Calculated band gaps of crystals that contain selenium

For this exercise we computed the band gaps of 11 crystals that contain selenium with PBEsol+D3(BJ), using Quantum ESPRESSO 7.5, and collected the results in the following table. All calculations start from structures that were relaxed with r2SCAN in a previous step. Keep in mind that the mean atomic mass needs no calculation at all: the formula alone determines it.

<table>
<tr><th>crystal</th><th>mean atomic mass (u)</th><th>band gap (eV)</th></tr>
<tr><td>GaIn2Te2Se (Immm)</td><td>105.59</td><td>0.00</td></tr>
<tr><td>Hg6TeSeS4 (P3m1)</td><td>128.20</td><td>0.00</td></tr>
<tr><td>Cd2TeSe (P4/nmm)</td><td>107.85</td><td>0.00</td></tr>
<tr><td>Zn6TeSeS4 (P3m1)</td><td>60.59</td><td>0.16</td></tr>
<tr><td>MgIn4CdSe8 (F-43m)</td><td>87.70</td><td>0.38</td></tr>
<tr><td>Cd4SeS3 (P-43m)</td><td>78.10</td><td>0.76</td></tr>
<tr><td>SrSeS (Cmmm)</td><td>66.22</td><td>0.87</td></tr>
<tr><td>MgZn5Se6 (Pmm2)</td><td>68.75</td><td>1.33</td></tr>
<tr><td>Zn4SeS3 (P-43m)</td><td>54.58</td><td>1.72</td></tr>
<tr><td>Na2SeO4 (Fddd)</td><td>26.99</td><td>3.67</td></tr>
<tr><td>Na4SeSO8 (F222)</td><td>23.64</td><td>3.92</td></tr>
</table>

- Grouping the crystals gives the following means for the band gap: 0.04 eV for the 4 that contain tellurium, and 1.81 eV for the remainder.
- If you plot the mean atomic mass against the band gap, most points follow a falling trend, so a larger band gap usually means a lower mean atomic mass.
- You can see an exception in Cd4SeS3 and Zn6TeSeS4: Cd4SeS3 has the larger band gap of the two, 0.76 eV compared with 0.16 eV, and still its mean atomic mass (78.10 u) is higher than that of Zn6TeSeS4 (60.59 u).

Keep in mind that PBEsol+D3(BJ) usually gives band gaps smaller than those found in measurements. Calculations of this kind do not show whether all of these crystals can actually be made, and some of them exist only on paper.